We calculated the electron affinity, band gap and surface energy of 10 films with (110) faces at the r2SCAN+rVV10 level with the unnamed plane-wave code. The values are listed in the table below.

| crystal | crystal structure | film | electron affinity (eV) | band gap (eV) | surface energy (J/m²) |
|---|---|---|---|---|---|
| AlN(110) | zinc blende | 13.9 Å | 2.63 | 3.2 | 2.7 |
| BP(110) | zinc blende | 6.4 Å | 5.13 | 0.9 | 2.3 |
| Si2N2O(110) | Cmc2_1 | 9.4 Å | 2.70 | 4.2 | 2.2 |
| MgSiO3(110) | Cmcm | 10.3 Å | 2.18 | 4.1 | 1.9 |
| LaNiBi(110) | half-Heusler | 9.4 Å | 2.96 | 0.5 | 1.1 |
| GaP(110) | zinc blende | 15.6 Å | 4.22 | 1.3 | 1.1 |
| SrGeF6(110) | Fm-3m | 8.9 Å | 2.58 | 5.5 | 0.6 |
| PbSe(110) | rock salt | 13.2 Å | 3.61 | 1.2 | 0.5 |
| MgZnTe2(110) | I-42d | 6.7 Å | 3.43 | 2.3 | 0.5 |
| HgZnTe2(110) | I-42d | 8.9 Å | 3.80 | 1.5 | 0.3 |

Across the table, the surface energy is highest for AlN(110) (2.7 J/m²) and lowest for HgZnTe2(110) (0.3 J/m²). For the crystals considered here, knowing the electron affinity gives little indication of the surface energy. With an electron affinity of 2.63 eV for AlN(110) and 2.58 eV for SrGeF6(110), the two crystals are almost equal in this respect, but the surface energy is 2.7 J/m² for AlN(110) and 0.6 J/m² for SrGeF6(110).